The table lists the band gaps of 8 crystals that contain gallium, calculated with HSE06+D3(BJ) in the unnamed code. The geometries used here had been relaxed with PBE. The mean atomic mass is derived from the formula of each crystal and is not a calculated quantity.

```
crystal      structure  band gap (eV)  mean atomic mass (u)
YSc2GaN4           R3m          1.562                  38.1
GaIn2As2P         P3m1          0.268                  80.0
Ga5As4P            R3m          1.251                  67.9
Al3GaAsP3           Cm          2.225                  39.8
Ga7Sb3As3P          P1          0.852                  79.2
AlGaIn2AsP3         Cm          1.505                  61.8
GaIn3AsP3           Cm          0.929                  72.8
GaCuSe2          I-42d          1.108                  72.8
```

The band gap is mostly smaller where the mean atomic mass is higher, though not in every case. Al3GaAsP3 and YSc2GaN4 run against this tendency: Al3GaAsP3 has the higher mean atomic mass (39.8 u against 38.1 u), yet its band gap is larger (2.225 eV against 1.562 eV). The band gap ranges from 0.268 eV for GaIn2As2P to 2.225 eV for Al3GaAsP3. For the 3 crystals that contain indium, the mean band gap is 0.901 eV. For the remaining crystals it is 1.400 eV.